# Mean nearest-neighbour distance and surface energy of films with (110) faces

The table lists the mean nearest-neighbour distance and surface energy of 6 films with (110) faces. All values were calculated with PET-MAD-S 1.6 in UPET.

```
crystal,crystal structure,film,mean nearest-neighbour distance (Å),surface energy (J/m²)
CaCdAu2(110),Heusler,9.7 Å,2.9465,0.700
BaS(110),rock salt,13.7 Å,3.0921,0.750
TiTaRu2(110),P4/mmm,8.7 Å,2.6141,2.459
CdGeAs2(110),I-42d,4.3 Å,2.4108,0.521
TiNbSi4(110),F222,4.2 Å,2.4599,2.010
InAs(110),zinc blende,8.6 Å,2.6205,0.563
```

- Between the mean nearest-neighbour distance and the surface energy, this table shows no clear connection.
- The mean nearest-neighbour distance is largest for BaS(110), at 3.0921 Å, and smallest for CdGeAs2(110), at 2.4108 Å.
- TiTaRu2(110) and InAs(110) have nearly the same mean nearest-neighbour distance, 2.6141 Å and 2.6205 Å, but clearly different surface energies: 2.459 J/m² and 0.563 J/m².